**The distance to the site's neighbours and change in volume per atom of point defects in crystals that contain silicon**

This table contains 13 point defects in crystals that contain silicon together with their distance to the site's neighbours and change in volume per atom. None of the values were taken from elsewhere, since I calculated all of them with r2SCAN in the unnamed plane-wave code.

| crystal | crystal structure | defect | mean distance to neighbours (Å) | change in volume (%) |
|---|---|---|---|---|
| Si | Cmcm | Mo-doped, cell of 36 atoms | 2.4499 | 1.2 |
| MoSi2 | I4/mmm | V-doped, cell of 27 atoms | 2.5767 | -0.6 |
| Mo5Si3 | I4/mcm | 5% V | 2.4934 | -0.6 |
| Si3GeO8 | P2/m | Al-doped, cell of 48 atoms | 1.8662 | 0.9 |
| Si4Ge3Sn4C5 | Pm | 20% P | 2.2763 | 7.4 |
| SiC | R3m | 4.76% Bi | 2.2147 | 3.4 |
| SiO2 | I-42d | Se-doped, cell of 24 atoms | 2.2354 | 4.2 |
| Si5Ge3Sn6 | Cm | 8.33% Sb | 2.7756 | 0.4 |
| RuSi | CsCl type | Sb-doped, cell of 32 atoms | 2.6081 | 2.6 |
| Ni2SiO4 | spinel | Se-doped, cell of 28 atoms | 2.1822 | 6.4 |
| ZnSiN2 | I-42d | Mg-doped, cell of 40 atoms | 2.0571 | 0.3 |
| Si3Ge | R3m | 4.17% Ga, +1% biaxial strain in the (0001) plane | 2.4015 | 0.4 |
| CoSi | P2_13 | 6.25% Sb | 2.6567 | 5.0 |

For these crystals, knowing the change in volume per atom does not tell me much about the distance to the site's neighbours. The distance to the site's neighbours ranges from 1.8662 Å for Al-doped Si3GeO8 to 2.7756 Å for Si5Ge3Sn6 with 8.33% Sb. I split the table into the 3 crystals that contain oxygen and the rest. The first group has a mean distance to the site's neighbours of 2.0946 Å, the second one of 2.4510 Å.